Here we look at 16 yttrium vacancies. The table shows their defect formation energy, maximum shift of a host atom and outward shift of the neighbours. We calculated these values with SevenNet-0, using SevenNet 0.13.0.

```
crystal    crystal structure                                                               defect  defect formation energy (eV)  max. shift of a host atom (Å)  mean outward shift of neighbours (Å)
YAlO3                   Imma                                          Y vacancy, cell of 39 atoms                         11.56                           0.23                                 0.218
YN               zinc blende                                          Y vacancy, cell of 31 atoms                          7.76                           0.42                                 0.420
Y2ScAlN4                P2/m                            Y vacancy (site 1 of 2), cell of 31 atoms                          7.16                           0.15                                 0.095
Y3Sc2GaN6               P3m1                            Y vacancy (site 3 of 3), cell of 35 atoms                          6.48                           0.17                                 0.167
YSc2InN4                P2/m                                          Y vacancy, cell of 31 atoms                          6.48                           0.13                                 0.116
YScInN3                 P3m1                                          Y vacancy, cell of 23 atoms                          5.88                           0.13                                 0.110
Y2PCl3                P4/mmm                                          Y vacancy, cell of 23 atoms                          5.49                           0.11                                 0.074
Y4Te4SeS                Imm2                   Y vacancy (next to 1 S and 2 Se), cell of 29 atoms                          3.92                           1.98                                 0.246
Y2O3                   P-3m1  Y vacancy, +1% biaxial strain in the (0001) plane, cell of 29 atoms                          3.38                           0.99                                 0.311
YB6                    Pm-3m                                          Y vacancy, cell of 27 atoms                          2.61                           0.01                                -0.005
Y3SiF5                 P-62m                                          Y vacancy, cell of 26 atoms                          2.49                           1.71                                 0.886
Y3Si2F                 P-4m2                           Y vacancy (16-fold site), cell of 23 atoms                          2.46                           0.90                                -0.109
YAl2Ge2                P-3m1                                          Y vacancy, cell of 29 atoms                          2.20                           0.07                                -0.028
YHg                CsCl type                                          Y vacancy, cell of 31 atoms                          1.38                           0.05                                -0.023
SmY                    P-6m2                            Y vacancy (site 1 of 2), cell of 31 atoms                          0.95                           0.07                                -0.030
Y                        hcp                                          Y vacancy, cell of 35 atoms                          0.75                           0.03                                -0.019
```

There is a tendency in the table. Crystals with a larger maximum shift of a host atom generally show a larger outward shift of the neighbours. It holds for most crystals, but not necessarily for all. Take the Y vacancy in Y3Si2F and the Y vacancy in Y2PCl3 as a counterexample. Their maximum shift of a host atom values are 0.90 Å and 0.11 Å. Their outward shift of the neighbours values are -0.109 Å and 0.074 Å. So the Y vacancy in Y3Si2F has the larger maximum shift of a host atom, but its outward shift of the neighbours is smaller. Let us start with the maximum shift of a host atom. The Y vacancy in Y4Te4SeS has the largest maximum shift of a host atom in the table, at 1.98 Å. The Y vacancy in YB6 has the smallest, at 0.01 Å.

The defects are neutral. Their energies refer to exchanging atoms with the pure elements.